For 10 films that contain sulfur, the band gap and ionisation energy given here were calculated with HSE06@PBE, using GPAW 26.7.0. The crystal structures had been relaxed with PBE before these calculations were performed.

| crystal | crystal structure | film | band gap (eV) | ionisation energy (eV) |
|---|---|---|---|---|
| AlGaS3(001) | C2/m | 20.6 Å | 2.310 | 7.20 |
| ZnBeTeS(11-20) | R3m | 5.9 Å | 2.214 | 5.99 |
| Bi2SO2(101) | I4/mmm | 3.7 Å | 2.561 | 5.81 |
| CsGaS2(001) | C2/c | 13.8 Å | 3.679 | 6.00 |
| Pb3TeSeS(010) | Imm2 | 12.6 Å | 1.542 | 4.86 |
| Na2S(110) | antifluorite | 11.6 Å | 3.078 | 5.28 |
| Cd3SeS2(11-20) | P3m1 | 8.5 Å | 2.336 | 6.53 |
| CdS(10-10) | wurtzite | 10.9 Å | 2.290 | 6.60 |
| Zn2CdHgS4(11-20) | P3m1 | 8.0 Å | 2.559 | 6.67 |
| Mg2SeS(11-20) | P3m1 | 6.2 Å | 3.891 | 6.78 |

Of all entries, the band gap is largest for Mg2SeS(11-20) and smallest for Pb3TeSeS(010), the values being 3.891 eV and 1.542 eV respectively. The band gap does not appear to follow the ionisation energy in any systematic way for the crystals listed here. Although the ionisation energy of ZnBeTeS(11-20) (5.99 eV) is close to that of CsGaS2(001) (6.00 eV), their band gap values, 2.214 eV and 3.679 eV, are distinctly different.